Below are 7 silicon-doped crystals. The substitution energy, density of states near the Fermi level and distance to the site's neighbours shown for them are PBEsol results from VASP 6.6.1.

| crystal | crystal structure | defect | substitution energy (eV) | DOS within 0.4 eV of the Fermi level (states/eV per atom) | mean distance to neighbours (Å) |
|---|---|---|---|---|---|
| AgAsPI | Pmm2 | Si-doped, cell of 32 atoms | 0.5 | 0.343 | 2.3128 |
| FeSb | Cmcm | Si-doped, cell of 32 atoms | 0.0 | 0.843 | 2.4513 |
| Cr2AlC | P6_3/mmc | Si-doped, cell of 32 atoms | 0.0 | 0.861 | 2.6911 |
| Nb3Al | Pm-3n | Si-doped, cell of 32 atoms | −1.0 | 1.204 | 2.8172 |
| Nb6BiSb | Pm-3 | Si-doped, cell of 32 atoms | −0.1 | 0.780 | 2.8638 |
| AlGaAu | I-4m2 | Si-doped, +4.5% biaxial strain in the (001) plane, cell of 24 atoms | 0.4 | 0.293 | 2.8690 |
| Sb | R-3m | Si-doped, cell of 32 atoms | 0.6 | 0.278 | 2.9444 |

- Si-doped Nb3Al has the highest density of states near the Fermi level here, 1.204 states/eV per atom. Si-doped Sb has the lowest, 0.278 states/eV per atom.
- Put the substitution energy next to the density of states near the Fermi level. Where the substitution energy is higher, the density of states near the Fermi level is mostly lower.
- Si-doped Cr2AlC and Si-doped Nb6BiSb break the pattern. The substitution energy of Si-doped Cr2AlC is higher: 0.0 eV against −0.1 eV. But its density of states near the Fermi level is higher: 0.861 states/eV per atom against 0.780 states/eV per atom.

These are neutral defects. Their energies count atoms as exchanged with the pure elements.